The 10 crystals of three elements in the table are listed with their minimum direct gaps. These were obtained from calculations with r2SCAN in VASP 6.6.1. The crystal structures had been relaxed with PBE beforehand. The mean atomic mass is not a calculated result. It follows from the formula.

| crystal | structure | mean atomic mass (u) | minimum direct gap (eV) |
|---|---|---|---|
| SnPbTe2 | R-3m | 145.28 | 0.652 |
| BiSI | Pnma | 122.65 | 2.233 |
| LaAuO2 | P6_3/mmc | 91.97 | 3.018 |
| TaVSe5 | Pm | 89.54 | 0.640 |
| CrBi2O6 | I-42m | 62.88 | 2.673 |
| Zn2PCl | P-4m2 | 49.30 | 0.737 |
| Ge3Sn3N8 | R3 | 49.01 | 0.809 |
| AlGa4P5 | Cm | 46.07 | 2.320 |
| YNbO4 | P2_1/c | 40.97 | 2.559 |
| Na2NiO2 | Immm | 27.33 | 1.581 |

Highest value of minimum direct gap: LaAuO2, 3.018 eV. Lowest value: TaVSe5, 0.640 eV. Sorting by the minimum direct gap does not give any clear pattern in the mean atomic mass. The minimum direct gap is almost equal for SnPbTe2 and TaVSe5, at 0.652 eV and 0.640 eV. Their mean atomic mass differs clearly: 145.28 u against 89.54 u. Averaged over the 4 crystals that contain oxygen, the minimum direct gap is 2.458 eV. Averaged over the others, it is 1.232 eV.